We calculated the net spin moment per atom and formation energy of 8 crystals that contain silicon with PBEsol in VASP 6.6.1. The results are collected in the table. Only the chemical formula is needed for the mean atomic mass, so it is not a result of the calculations.

| crystal | structure | net moment per atom (μB) | mean atomic mass (u) | formation energy (eV/atom) |
|---|---|---|---|---|
| NbMnSi2Pb2 | C2/m | 0.54 | 103.07 | 0.2414 |
| ZrFe6SiGe5 | P-6m2 | 0.60 | 62.89 | −0.3983 |
| CaTiMn4Si4 | C2/m | 0.66 | 42.00 | −0.4373 |
| Mn5CoSi6 | Immm | 0.66 | 41.84 | −0.3480 |
| LuMn2Si2 | I4/mmm | 0.67 | 68.20 | −0.6563 |
| Mn2SiTeO7 | Cm | 0.73 | 34.32 | −1.7437 |
| MnNi2Si | Heusler | 0.93 | 50.10 | −0.3987 |
| SrEuSi3Ge | Imm2 | 1.13 | 66.08 | −0.5246 |

SrEuSi3Ge shows the largest net spin moment per atom in the table, 1.13 μB, while NbMnSi2Pb2 shows the smallest, 0.54 μB. The formation energy and the net spin moment per atom tend to run in opposite directions: a higher formation energy usually comes with a smaller net spin moment per atom. MnNi2Si does not follow this tendency: its formation energy is higher than that of LuMn2Si2 (−0.3987 eV/atom compared with −0.6563 eV/atom), yet its net spin moment per atom is larger (0.93 μB compared with 0.67 μB). Mn2SiTeO7 and SrEuSi3Ge form another exception. Although SrEuSi3Ge has the higher formation energy of the two, at −0.5246 eV/atom compared with −1.7437 eV/atom, its net spin moment per atom of 1.13 μB is larger than the 0.73 μB of Mn2SiTeO7. The formation energy hardly distinguishes ZrFe6SiGe5 from MnNi2Si, at −0.3983 eV/atom and −0.3987 eV/atom. The net spin moment per atom, at 0.60 μB and 0.93 μB, does.

Calculations of this kind cannot tell whether each of these crystals can be prepared, and some of them exist only on paper.